**Table of maximum atomic spin moment and degree of spin polarisation near the Fermi level for crystals that contain sodium**

We now look at 8 crystals that contain sodium. Their maximum atomic spin moment and degree of spin polarisation near the Fermi level, as given below, come from PBEsol calculations carried out in GPAW. The crystal structures were not relaxed with the same method. That step had already been done with PBE. Unlike the other columns, the mean atomic mass needs no calculation of the crystal. The formula fixes it.

| crystal | structure | mean atomic mass (u) | max. spin moment of an atom (μB) | degree of spin polarisation (%) |
|---|---|---|---|---|
| NaCrN2 | I-42d | 25.75 | 0.698 | 11.16 |
| Na2CoNiO4 | P-3m1 | 28.45 | 0.776 | 81.14 |
| NaLiMn2S4 | Pm | 33.51 | 3.686 | 99.99 |
| NaNb2FeO6 | P4/mmm | 36.06 | 3.170 | 72.58 |
| Cs2NaMnF6 | Fm-3m | 45.77 | 3.613 | 100.00 |
| NaLiMn2Se4 | Pm | 56.96 | 3.885 | 99.70 |
| KNaCo4Se4 | C2/m | 61.37 | 0.919 | 29.40 |
| NaLiMn2Te4 | Pm | 81.28 | 4.020 | 50.61 |

There is a general tendency for the maximum atomic spin moment to be larger in crystals whose mean atomic mass is higher. An exception appears with KNaCo4Se4 and NaLiMn2S4. The maximum atomic spin moment of KNaCo4Se4 is smaller (0.919 μB, against 3.686 μB for NaLiMn2S4), even though KNaCo4Se4 has the higher mean atomic mass (61.37 u, against 33.51 u). The maximum atomic spin moment ranges from 0.698 μB for NaCrN2 up to 4.020 μB for NaLiMn2Te4. The series NaLiMn2S4 3.686 μB, NaLiMn2Se4 3.885 μB, NaLiMn2Te4 4.020 μB changes only one element, taken from successive rows of one group. The maximum atomic spin moment grows at every step.